Calculations with PBE, run in VASP 6.6.1, supplied the defect formation energy, maximum shift of a host atom, outward shift of the neighbours and density of states near the Fermi level of the 6 point defects in crystals that contain tantalum collected in the table below.

| crystal | crystal structure | defect | defect formation energy (eV) | max. shift of a host atom (Å) | mean outward shift of neighbours (Å) | DOS within 0.4 eV of the Fermi level (states/eV per atom) |
|---|---|---|---|---|---|---|
| TaSiC2 | P3m1 | C vacancy (site 4 of 6), cell of 35 atoms | 2.5 | 0.541 | 0.267 | 0.31 |
| Ta2NbVO8 | Cmm2 | O vacancy (site 2 of 4), cell of 23 atoms | 6.1 | 0.173 | -0.058 | 0.43 |
| TaNbC2 | R-3m | Ta vacancy, cell of 27 atoms | 4.0 | 0.118 | 0.049 | 0.29 |
| Ti2Ta2NbC5 | C2/m | C vacancy (next to 1 Nb, 2 Ta and 3 Ti), cell of 29 atoms | 0.4 | 0.116 | 0.106 | 0.32 |
| TiTaSi4 | F222 | Ti-on-Ta antisite, cell of 36 atoms | -0.3 | 0.049 | -0.025 | 0.29 |
| TaRu3 | Cu3Au type | Ru vacancy, cell of 31 atoms | 2.4 | 0.032 | -0.018 | 1.12 |

Knowing the maximum shift of a host atom of a crystal here says little about its density of states near the Fermi level, as the two do not follow each other in any clear way. Taken as a group, the 3 crystals that contain carbon reach an average density of states near the Fermi level of 0.31 states/eV per atom, whereas the rest average 0.61 states/eV per atom. These are neutral defects, and their energies are measured against the pure elements with which atoms are exchanged.